Results for crystals of two elements: longitudinal speed of sound, mean nearest-neighbour distance and bulk modulus

The table lists longitudinal speed of sound, mean nearest-neighbour distance and bulk modulus for 11 crystals of two elements, calculated with PET-OMat-S+D3(BJ) in UPET. Mean atomic mass is listed for reference. It is determined by the formula and not by the calculations.

```
crystal    structure  longitudinal speed of sound (km/s)  mean nearest-neighbour distance (Å)  mean atomic mass (u)  bulk modulus (GPa)
CsF        rock salt                                 2.9                                 3.02                 75.95                  23
CdTe     zinc blende                                 3.0                                 2.83                120.00                  38
BaTe       rock salt                                 3.2                                 3.50                132.47                  31
BaSe       rock salt                                 3.7                                 3.30                108.15                  38
MgTe2           Pa-3                                 3.8                                 2.82                 93.17                  45
InAs     zinc blende                                 4.0                                 2.65                 94.87                  54
BaS        rock salt                                 4.2                                 3.19                 84.70                  43
BaO        rock salt                                 4.7                                 2.78                 76.66                  79
MgSe       rock salt                                 5.4                                 2.71                 51.64                  66
AlAs     zinc blende                                 5.8                                 2.46                 50.95                  73
AlF3            R-3c                                 6.2                                 1.82                 20.99                  39
```

Crystals with a higher bulk modulus mostly have a higher longitudinal speed of sound as well. Compare InAs (bulk modulus 54 GPa, longitudinal speed of sound 4.0 km/s) with AlF3 (bulk modulus 39 GPa, longitudinal speed of sound 6.2 km/s). Here the crystal with the higher bulk modulus has the lower longitudinal speed of sound. In the series BaO 79 GPa, BaS 43 GPa, BaSe 38 GPa, BaTe 31 GPa, one element is replaced by the next one down its group at each step, and the bulk modulus falls at every step.